Density, band gap, volume per atom and effective electron mass of crystals that contain silicon

Here we list 8 crystals that contain silicon together with their density, band gap, volume per atom and effective electron mass. The values are results of revPBE calculations that we run in VASP 6.6.1.

```json
[
  {"crystal": "Si3Ge", "structure": "P3m1", "density (g/cm³)": 3.027, "band gap (eV)": 0.488, "volume per atom (Å³)": 21.514, "electron mass (mₑ)": 0.290},
  {"crystal": "ZrSi3Ge2N8", "structure": "R-3m", "density (g/cm³)": 5.073, "band gap (eV)": 0.709, "volume per atom (Å³)": 10.118, "electron mass (mₑ)": 0.230},
  {"crystal": "Zr3Si3N8", "structure": "R-3m", "density (g/cm³)": 4.972, "band gap (eV)": 1.105, "volume per atom (Å³)": 11.211, "electron mass (mₑ)": 0.521},
  {"crystal": "Zr2Si3GeN8", "structure": "R-3m", "density (g/cm³)": 5.038, "band gap (eV)": 2.203, "volume per atom (Å³)": 10.627, "electron mass (mₑ)": 0.558},
  {"crystal": "SiGeSn2O8", "structure": "P-1", "density (g/cm³)": 5.959, "band gap (eV)": 1.121, "volume per atom (Å³)": 10.824, "electron mass (mₑ)": 0.210},
  {"crystal": "Si3SnC4", "structure": "Amm2", "density (g/cm³)": 4.333, "band gap (eV)": 0.864, "volume per atom (Å³)": 12.025, "electron mass (mₑ)": 0.298},
  {"crystal": "SiGeSn2O8", "structure": "P1", "density (g/cm³)": 3.327, "band gap (eV)": 2.566, "volume per atom (Å³)": 19.388, "electron mass (mₑ)": 0.628},
  {"crystal": "SnSiO4", "structure": "C2", "density (g/cm³)": 3.096, "band gap (eV)": 2.467, "volume per atom (Å³)": 18.845, "electron mass (mₑ)": 0.675}
]
```

The table shows a tendency for band gap and effective electron mass to rise together. One departure is seen for SiGeSn2O8 (P-1), whose band gap of 1.121 eV is larger than the 0.488 eV of Si3Ge, while its effective electron mass of 0.210 mₑ is smaller than the 0.290 mₑ of Si3Ge. Compare Zr3Si3N8 and SiGeSn2O8 (P-1): almost equal in band gap (1.105 eV, 1.121 eV), they part clearly in effective electron mass (0.521 mₑ, 0.210 mₑ). Volumes from revPBE tend to come out slightly larger than measured ones, which makes the densities slightly too low. The calculations do not establish that each crystal can be made, and a few of them exist only on paper.